Calculations with r2SCAN in the unnamed plane-wave code gave the maximum zone-centre phonon frequency without LO shift and formation energy of 8 crystals of space group P3m1 that contain carbon, which are collected in this table.

| crystal | max. phonon at Γ, no LO shift (cm⁻¹) | formation energy (eV/atom) |
|---|---|---|
| SiSnC2 | 805.5 | 0.345 |
| TaSi3Ge2C2 | 764.0 | 0.229 |
| GeSiC2 | 813.3 | −0.001 |
| ZrAl2W3C2 | 659.2 | −0.208 |
| HfAl2W3C2 | 677.7 | −0.217 |
| TiAl2W3C2 | 691.6 | −0.270 |
| TiMoC | 659.4 | −0.558 |
| HfTa3Al2C2 | 654.0 | −0.671 |

Where the formation energy was higher, the maximum zone-centre phonon frequency without LO shift was usually higher too. One counterexample was ZrAl2W3C2, whose formation energy of −0.208 eV/atom was higher than that of TiAl2W3C2, at −0.270 eV/atom. Its maximum zone-centre phonon frequency without LO shift, 659.2 cm⁻¹, was nevertheless lower than the 691.6 cm⁻¹ found for TiAl2W3C2. The formation energy showed no steady trend down the group in the series TiAl2W3C2 −0.270 eV/atom, ZrAl2W3C2 −0.208 eV/atom, HfAl2W3C2 −0.217 eV/atom. The formation energy ranged from −0.671 eV/atom for HfTa3Al2C2 to 0.345 eV/atom for SiSnC2. Averaged over the 3 crystals that contain silicon, the formation energy was 0.191 eV/atom. For the rest it was −0.385 eV/atom. Some of these crystals exist only on paper, and calculations of this kind could not show whether all of them can be made.